For 12 crystals that contain copper, we calculated the mean nearest-neighbour distance and degree of spin polarisation near the Fermi level with PBEsol, using VASP. The results are collected in the table below.

| crystal | structure | mean nearest-neighbour distance (Å) | degree of spin polarisation (%) |
|---|---|---|---|
| Cs2DyCuCl6 | Fm-3m | 2.7335 | 99.9 |
| Co2Cu | I4/mcm | 2.2162 | 70.5 |
| CoNi2Cu | I-4m2 | 2.4486 | 68.7 |
| ZnCo3NiCu3 | P-6m2 | 2.4581 | 54.1 |
| TiCu7 | Fm-3m | 2.5742 | 52.4 |
| Co4NiCu2Ru | P2/m | 2.4769 | 50.5 |
| Fe5CoCuPt | P4/mmm | 2.5011 | 45.0 |
| MnTlCuN2 | P-4m2 | 2.1341 | 43.4 |
| NiCu2Pt | F-43m | 2.5111 | 39.0 |
| Mn2FeCu4Pt | Pmm2 | 2.5591 | 25.7 |
| Al2CuPtRu2 | P-4m2 | 2.4651 | 20.9 |
| Cu2PtRh | P3m1 | 2.5892 | 7.2 |

Looking at the mean nearest-neighbour distance, the largest value belongs to Cs2DyCuCl6 (2.7335 Å) and the smallest to MnTlCuN2 (2.1341 Å). The mean nearest-neighbour distance and the degree of spin polarisation near the Fermi level do not appear to be related in any systematic way here. CoNi2Cu (2.4486 Å) and Al2CuPtRu2 (2.4651 Å) match closely in mean nearest-neighbour distance. Their degree of spin polarisation near the Fermi level, however, is 68.7 % and 20.9 %, respectively.